For 11 crystals that contain bismuth, we calculated minimum direct gap, volume per atom, density and effective electron mass with PBEsol in VASP 6.6.1. The results are in the table.

```
crystal	structure	minimum direct gap (eV)	volume per atom (Å³)	density (g/cm³)	electron mass (mₑ)
Ba2Ca2BiPS	I4mm	0.3	32.5	4.57	0.16
CaMg2Bi2	P-3m1	0.5	29.5	5.71	0.04
SrTiBi2O6	R32	0.6	16.1	6.69	0.84
VPb2BiO6	Amm2	1.2	16.7	7.65	0.75
NaBiO2	P4mm	1.3	15.3	7.16	0.34
LaSn2BiO6	R-3	1.3	16.4	6.91	0.99
GaBiO3	Imma	1.8	11.7	9.31	0.28
Bi2O3	P2_1/c	2.4	16.2	9.54	0.99
Ta2PbBi2O9	I4/mmm	2.7	13.4	9.98	0.44
Cs2LiBiBr6	Fm-3m	3.2	33.8	4.73	0.48
TaNbBi2O8	P2/c	3.3	15.6	7.27	0.48
```

Where the volume per atom is larger, the density is usually lower. VPb2BiO6 is an exception. Its volume per atom is larger than that of SrTiBi2O6 (16.7 Å³ against 16.1 Å³), but its density is higher (7.65 g/cm³ against 6.69 g/cm³). VPb2BiO6 has the larger volume per atom but is still denser than SrTiBi2O6. The reason is its heavier atoms: the mean atomic mass is 77 u against 65 u. Density is mean atomic mass over volume per atom.